**Indium interstitials: maximum shift of a host atom and maximum gap near the Fermi level**

In the table, 9 indium interstitials are given with their maximum shift of a host atom and maximum gap near the Fermi level, which were obtained from r2SCAN calculations in the unnamed code.

```
crystal        crystal structure                                                                       defect  max. shift of a host atom (Å)  max. gap near the Fermi level (eV)
InGaZnO4                     R3m  In interstitial, +0.8% biaxial strain in the (0001) plane, cell of 29 atoms                           2.63                                 0.9
GaIn3N4                    P-43m                                            In interstitial, cell of 33 atoms                           2.18                                 0.5
In4PN3                     P-43m                                            In interstitial, cell of 33 atoms                           2.14                                 0.8
RbInS2                    I4/mcm                                            In interstitial, cell of 33 atoms                           1.39                                 1.5
Cs2InAgBr3Cl3               Fmm2                                            In interstitial, cell of 31 atoms                           1.12                                 0.7
ScInSi2O7                     C2                                            In interstitial, cell of 34 atoms                           0.74                                 1.7
GaInO3                       R-3                                            In interstitial, cell of 41 atoms                           0.56                                 1.8
Ga3InS6                       R3                                            In interstitial, cell of 31 atoms                           0.55                                 0.5
AlGa2In3P6                  P31m                                            In interstitial, cell of 37 atoms                           0.23                                 0.6
```

No clear relation between maximum gap near the Fermi level and maximum shift of a host atom is seen in this table. A mean maximum gap near the Fermi level of 1.5 eV is found for the 3 crystals that contain oxygen, compared with 0.8 eV for the rest.